Sheets that contain oxygen: ionisation energy, in-plane Young's modulus and band gap

Here you will find 11 sheets that contain oxygen, each with its ionisation energy, in-plane Young's modulus and band gap as calculated in GPAW at the PBEsol level.

| crystal | ionisation energy (eV) | in-plane Young's modulus (N/m) | band gap (eV) |
|---|---|---|---|
| Cs2O | 1.928 | 14.1 | 0.875 |
| MoO2 | 6.659 | 216.4 | 0.988 |
| CdAsO3 | 7.303 | 60.5 | 1.129 |
| WO2 | 6.341 | 246.3 | 1.437 |
| CdPO3 | 7.626 | 68.3 | 1.595 |
| PtO2 | 6.891 | 137.8 | 1.709 |
| BiBrO | 7.158 | 87.3 | 2.352 |
| BiClO | 7.310 | 90.7 | 2.673 |
| BiOF | 6.858 | 102.1 | 3.736 |
| ZrO2 | 7.901 | 157.7 | 4.520 |
| YBrO | 7.206 | 111.7 | 4.671 |

The in-plane Young's modulus and the band gap vary largely independently of each other across the table.